# Survey of formation energy, band gap, effective electron mass and effective hole mass across crystals that contain germanium

Listed below are 11 crystals that contain germanium together with their formation energy, band gap, effective electron mass and effective hole mass, each obtained from a PBEsol calculation in VASP 6.6.1.

```json
[
  {"crystal": "Li8GeSnO8", "structure": "Amm2", "formation energy (eV/atom)": -1.99, "band gap (eV)": 3.2, "electron mass (mₑ)": 0.580, "hole mass (mₑ)": 1.50},
  {"crystal": "Cd2SiGeAs2P2", "structure": "C2", "formation energy (eV/atom)": -0.10, "band gap (eV)": 0.7, "electron mass (mₑ)": 0.067, "hole mass (mₑ)": 0.15},
  {"crystal": "HfGeO4", "structure": "I4_1md", "formation energy (eV/atom)": -2.63, "band gap (eV)": 2.0, "electron mass (mₑ)": 0.334, "hole mass (mₑ)": 1.70},
  {"crystal": "Ga2GeSe", "structure": "I-42d", "formation energy (eV/atom)": -0.27, "band gap (eV)": 0.3, "electron mass (mₑ)": 0.024, "hole mass (mₑ)": 0.06},
  {"crystal": "ZrSiGe2O6", "structure": "Pmm2", "formation energy (eV/atom)": -2.14, "band gap (eV)": 1.6, "electron mass (mₑ)": 0.376, "hole mass (mₑ)": 0.58},
  {"crystal": "TiSi4GeN8", "structure": "Pm", "formation energy (eV/atom)": -1.07, "band gap (eV)": 2.0, "electron mass (mₑ)": 1.401, "hole mass (mₑ)": 1.06},
  {"crystal": "Hf2SiGeO8", "structure": "Pm", "formation energy (eV/atom)": -2.86, "band gap (eV)": 2.6, "electron mass (mₑ)": 0.474, "hole mass (mₑ)": 1.75},
  {"crystal": "Li8GeO6", "structure": "P6_3cm", "formation energy (eV/atom)": -1.99, "band gap (eV)": 3.6, "electron mass (mₑ)": 0.613, "hole mass (mₑ)": 2.22},
  {"crystal": "Si7Ge3", "structure": "I-4m2", "formation energy (eV/atom)": 0.01, "band gap (eV)": 0.3, "electron mass (mₑ)": 0.274, "hole mass (mₑ)": 0.18},
  {"crystal": "Si9Ge2PbC12", "structure": "P3m1", "formation energy (eV/atom)": 0.03, "band gap (eV)": 1.5, "electron mass (mₑ)": 0.462, "hole mass (mₑ)": 0.81},
  {"crystal": "SiGeSn2O8", "structure": "Pmmn", "formation energy (eV/atom)": -1.95, "band gap (eV)": 1.6, "electron mass (mₑ)": 0.233, "hole mass (mₑ)": 1.39}
]
```

At 2.22 mₑ, the effective hole mass of Li8GeO6 exceeds that of every other entry, and at 0.06 mₑ, the effective hole mass of Ga2GeSe is below all the rest. On balance, a larger band gap goes with a larger effective hole mass in this set. Li8GeSnO8 and HfGeO4 illustrate an exception: the band gap of Li8GeSnO8 (3.2 eV) is larger than that of HfGeO4 (2.0 eV), but the effective hole mass of Li8GeSnO8 (1.50 mₑ) is smaller than that of HfGeO4 (1.70 mₑ). A mean effective hole mass of 1.52 mₑ is found for the 6 crystals that contain oxygen, and one of 0.45 mₑ for those that do not.

Band gaps calculated with PBEsol are usually smaller than measured ones.